Volume per atom and density of crystals that contain silicon: calculated values

This table holds calculated volume per atom and density for 12 crystals that contain silicon. The calculations used PET-OMAD-S and were run in UPET.

<table>
<tr><th>crystal</th><th>structure</th><th>volume per atom (Å³)</th><th>density (g/cm³)</th></tr>
<tr><td>ZrSiTe</td><td>P4/nmm</td><td>20.9</td><td>6.543</td></tr>
<tr><td>HfSi2Ge4SnO16</td><td>Cm</td><td>9.7</td><td>6.415</td></tr>
<tr><td>Ti4PdPt3SiSn3</td><td>R3m</td><td>18.6</td><td>9.412</td></tr>
<tr><td>SiO2</td><td>Fddd</td><td>13.9</td><td>2.400</td></tr>
<tr><td>Ni2Si3</td><td>P-3m1</td><td>12.4</td><td>5.408</td></tr>
<tr><td>Zr2Ti2SiGe</td><td>C2/m</td><td>17.6</td><td>5.955</td></tr>
<tr><td>WMoSi2Ge2</td><td>C2/m</td><td>14.1</td><td>9.458</td></tr>
<tr><td>SiSn</td><td>rock salt</td><td>21.7</td><td>5.628</td></tr>
<tr><td>Si3GeSn2C4</td><td>P3m1</td><td>14.4</td><td>5.107</td></tr>
<tr><td>Ti2NbWSi4</td><td>Pmm2</td><td>14.8</td><td>6.822</td></tr>
<tr><td>SiGe2Pb</td><td>I-42d</td><td>25.8</td><td>6.128</td></tr>
<tr><td>HfSi2N4</td><td>Cc</td><td>10.6</td><td>6.505</td></tr>
</table>

Of the crystals in the table, SiGe2Pb has the largest volume per atom, at 25.8 Å³, and HfSi2Ge4SnO16 has the smallest volume per atom, at 9.7 Å³. Knowing the density of a crystal in this set says little about its volume per atom. Mean atomic mass in u, divided by volume per atom in Å³ and multiplied by 1.6605, gives the density in g/cm³.